## Band gap, mean nearest-neighbour distance and density of crystals that contain niobium

This table presents the band gap, mean nearest-neighbour distance and density of 7 crystals that contain niobium. The values were computed with PW91 using ABINIT 10.8.3. Mean atomic masses are fixed by the chemical formula and therefore require no calculation.

| crystal | structure | mean atomic mass (u) | band gap (eV) | mean nearest-neighbour distance (Å) | density (g/cm³) |
|---|---|---|---|---|---|
| NbN | rock salt | 53.5 | 0.000 | 2.2133 | 8.187 |
| NbAl3 | I4/mmm | 43.5 | 0.000 | 2.7262 | 4.492 |
| KNbO3 | Amm2 | 36.0 | 2.169 | 2.0779 | 4.475 |
| KNbO3 | R3m | 36.0 | 2.419 | 2.0718 | 4.482 |
| ScNbO4 | P-4m2 | 33.6 | 1.911 | 2.0119 | 5.173 |
| NbAlO4 | P-4m2 | 30.6 | 2.197 | 1.9100 | 5.062 |
| LiNbO3 | R3c | 29.6 | 3.505 | 1.9258 | 4.517 |

As a rule, those crystals whose band gap is larger have a mean atomic mass that is lower. Not every crystal fits. KNbO3 (R3m) has a larger band gap than ScNbO4 (2.419 eV against 1.911 eV), but a higher mean atomic mass (36.0 u against 33.6 u).